**Crystals of two elements: cohesive energies**

The table lists the cohesive energies of 18 crystals of two elements, calculated with PBEsol in VASP. Structure relaxation was done earlier, with AFQMC. Unlike the other columns, the mean atomic mass needs no calculation and follows from the formula.

| crystal | structure | cohesive energy (eV/atom) | mean atomic mass (u) |
|---|---|---|---|
| PbTe | rock salt | 3.45 | 167.4 |
| CdSe | zinc blende | 2.67 | 95.7 |
| PbF2 | fluorite | 4.35 | 81.7 |
| InP | zinc blende | 3.53 | 72.9 |
| GaAs | zinc blende | 3.55 | 72.3 |
| CdS | zinc blende | 2.91 | 72.2 |
| CdS | rock salt | 2.83 | 72.2 |
| ZnSe | zinc blende | 2.96 | 72.2 |
| AlAs | zinc blende | 4.05 | 51.0 |
| GaP | zinc blende | 3.89 | 50.3 |
| CdF2 | fluorite | 3.47 | 50.1 |
| ZnS | zinc blende | 3.29 | 48.7 |
| BAs | zinc blende | 5.07 | 42.9 |
| SrF2 | fluorite | 5.46 | 41.9 |
| CaF2 | fluorite | 5.57 | 26.0 |
| MgO | zinc blende | 5.16 | 20.2 |
| BN | zinc blende | 7.40 | 12.4 |
| Li2O | antifluorite | 4.11 | 10.0 |

Sorting by cohesive energy roughly reverses the order by mean atomic mass: a higher cohesive energy mostly goes with a lower mean atomic mass. The tendency does not hold for PbF2 and ZnS. With a cohesive energy of 4.35 eV/atom against 3.29 eV/atom, PbF2 still has a mean atomic mass of 81.7 u, which is higher than the 48.7 u of ZnS. Among the 4 crystals that contain cadmium, the cohesive energy averages 2.97 eV/atom. The other crystals average 4.42 eV/atom.